## Calculated defect formation energy, maximum shift of a host atom and outward shift of the neighbours for point defects in crystals that contain thorium

This table gathers the defect formation energy, maximum shift of a host atom and outward shift of the neighbours of 11 point defects in crystals that contain thorium, all computed at the PBEsol level with the unnamed plane-wave code.

```
crystal   crystal structure                                                                 defect  defect formation energy (eV)  max. shift of a host atom (Å)  mean outward shift of neighbours (Å)
ThAl3              P6_3/mmc                                           Al vacancy, cell of 23 atoms                         1.040                           0.05                                -0.016
ThRu2Ge2             I4/mmm                                           Ru vacancy, cell of 24 atoms                         1.397                           0.24                                -0.239
Th2Cu                I4/mcm                                    Cu-on-Th antisite, cell of 24 atoms                         1.840                           0.23                                -0.060
ThCr4Al8             I4/mmm                     Th-on-Al antisite (12-fold site), cell of 26 atoms                         2.020                           0.24                                 0.082
ThSb2                  Cmme  Th vacancy, +1.5% biaxial strain in the (110) plane, cell of 23 atoms                         2.605                           0.05                                -0.017
ThCu2                P6/mmm                                           Th vacancy, cell of 35 atoms                         3.198                           0.14                                -0.057
ThAl2Au2             P4/nmm                                           Th vacancy, cell of 29 atoms                         4.084                           0.11                                 0.000
ThGaRh                P-62m            Th-on-Rh antisite (next to 3 Ga and 6 Th), cell of 27 atoms                         4.336                           0.17                                 0.133
ThTiB4                 Cmmm                                           Ti vacancy, cell of 23 atoms                         4.341                           0.16                                 0.037
ThRu2B2                Fddd                                           Th vacancy, cell of 29 atoms                         4.601                           0.12                                 0.025
ThCs2Cl6              P-3m1                                           Cs vacancy, cell of 26 atoms                         5.666                           0.15                                 0.093
```

There is a general tendency for the outward shift of the neighbours to be larger where the defect formation energy is higher. The tendency does not hold everywhere. For the Th vacancy in ThAl2Au2, the defect formation energy is 4.084 eV, above the 2.020 eV of the Th-on-Al antisite in ThCr4Al8, but the outward shift of the neighbours of the Th vacancy in ThAl2Au2, 0.000 Å, is smaller than that of the Th-on-Al antisite in ThCr4Al8, 0.082 Å. The defect formation energy ranges from 1.040 eV for the Al vacancy in ThAl3 to 5.666 eV for the Cs vacancy in ThCs2Cl6. The defect energies apply to neutral defects, with atoms exchanged with the pure elements.